For 10 crystals of space group Pa-3 the density and mean nearest-neighbour distance were computed with optB88-vdW, using CP2K 2026.2, and the results are listed below. The mean atomic mass in the table is not a calculated result. It follows directly from the formula.

| crystal | density (g/cm³) | mean nearest-neighbour distance (Å) | mean atomic mass (u) |
|---|---|---|---|
| PtP2 | 8.81 | 2.2802 | 86 |
| TaSe2 | 8.51 | 2.6325 | 113 |
| PtS2 | 8.23 | 2.4408 | 86 |
| RuSe2 | 7.75 | 2.5166 | 86 |
| HfSe2 | 7.72 | 2.7082 | 112 |
| PdTe2 | 7.71 | 2.8016 | 121 |
| HfS2 | 6.59 | 2.5601 | 81 |
| GaSb2 | 6.10 | 2.8949 | 104 |
| CdS2 | 4.46 | 2.3234 | 59 |
| MgO2 | 3.18 | 1.7202 | 19 |

If you compare mean atomic masses and mean nearest-neighbour distances, the crystals with the higher mean atomic masses mostly also have the larger mean nearest-neighbour distances. The trend does not hold everywhere. PtP2 has a higher mean atomic mass than HfS2 (86 u vs. 81 u), and still its mean nearest-neighbour distance (2.2802 Å) is smaller than that of HfS2 (2.5601 Å). Likewise, TaSe2 has a higher mean atomic mass than GaSb2 (113 u and 104 u), while the mean nearest-neighbour distance of TaSe2, 2.6325 Å, is smaller than the 2.8949 Å found for GaSb2.